The table lists the maximum zone-centre phonon frequency without LO shift and mean nearest-neighbour distance of 13 crystals that contain zirconium, calculated with PBE in the unnamed plane-wave code.

| crystal | structure | max. phonon at Γ, no LO shift (cm⁻¹) | mean nearest-neighbour distance (Å) |
|---|---|---|---|
| Zr2Cd | I4/mmm | 175.7 | 3.0918 |
| Zr2HfTiSe8 | P-4m2 | 229.9 | 2.6645 |
| ZrSi4Ge5 | I-4m2 | 378.4 | 2.4510 |
| ZrTi3S8 | Cmmm | 385.3 | 2.3917 |
| ZrHfSi2 | P2_1/m | 392.0 | 2.6009 |
| Zr2SnC | P6_3/mmc | 548.5 | 2.5145 |
| ZrVSnC | Pmm2 | 644.2 | 2.2287 |
| Zr2HfSnO8 | I-42m | 683.4 | 2.0493 |
| NaLaZr2O6 | Cm | 737.6 | 2.1358 |
| SrZrSnPbO6 | I-4 | 742.1 | 2.1983 |
| LiZr2BiO6 | P4/mmm | 749.6 | 2.2228 |
| Sr2ZrSnO6 | I4/m | 750.9 | 2.1917 |
| ZrHfZn2O6 | P4/mmm | 779.6 | 2.1885 |

Maximum zone-centre phonon frequency without LO shift and mean nearest-neighbour distance tended to move in opposite directions: where the maximum zone-centre phonon frequency without LO shift was higher, the mean nearest-neighbour distance was mostly smaller. LiZr2BiO6 was an exception when compared with Zr2HfSnO8. Its maximum zone-centre phonon frequency without LO shift was higher, 749.6 cm⁻¹ against 683.4 cm⁻¹, and yet its mean nearest-neighbour distance was larger, 2.2228 Å against 2.0493 Å.

Averaged over the 6 crystals that contain oxygen, the maximum zone-centre phonon frequency without LO shift was 740.5 cm⁻¹. For the remaining crystals the mean was 393.4 cm⁻¹. ZrHfZn2O6 had the highest maximum zone-centre phonon frequency without LO shift in the table (779.6 cm⁻¹), and Zr2Cd had the lowest maximum zone-centre phonon frequency without LO shift (175.7 cm⁻¹).